For 17 crystals that contain oxygen, maximum atomic spin moments were calculated with PW91 in GPAW and are tabulated below. Structures were relaxed beforehand with PBEsol. Mean atomic masses derive from the chemical formulas, not from the calculations.

| crystal | mean atomic mass (u) | max. spin moment of an atom (μB) |
|---|---|---|
| RuSnPb2O6 (I4/m) | 73.0 | 1.3 |
| ZrRuPb2O6 (I4/m) | 70.3 | 1.4 |
| ZrRuPb2O6 (P4/mmm) | 70.3 | 1.0 |
| HfTiTa2O8 (Cmm2) | 59.7 | 0.7 |
| Sr2HfMnO6 (P4/mmm) | 50.5 | 2.6 |
| ScFe2BiO6 (R3) | 46.2 | 3.6 |
| GaInCuO4 (R3m) | 44.6 | 0.6 |
| TiTaV2O8 (P2/m) | 38.2 | 1.3 |
| HfTiV2O8 (Cmm2) | 38.0 | 1.0 |
| HfTiV2O8 (Pm) | 38.0 | 1.0 |
| HfTiV2O8 (C222) | 38.0 | 0.9 |
| CrInAsO6 (P312) | 37.5 | 2.1 |
| CrAs2O6 (P-31m) | 33.1 | 3.2 |
| CaNi4O8 (R-3m) | 31.0 | 1.2 |
| MnO2 (P4_2/mnm) | 29.0 | 2.4 |
| VO2 (Pnma) | 27.6 | 1.0 |
| Li2MnO3 (C2/m) | 19.5 | 2.7 |

ScFe2BiO6 has the largest maximum atomic spin moment (3.6 μB), GaInCuO4 the smallest (0.6 μB). Here the maximum atomic spin moment does not follow the mean atomic mass in any evident way. Averaged over the 3 crystals that contain manganese, the maximum atomic spin moment is 2.6 μB. The remaining crystals average 1.4 μB.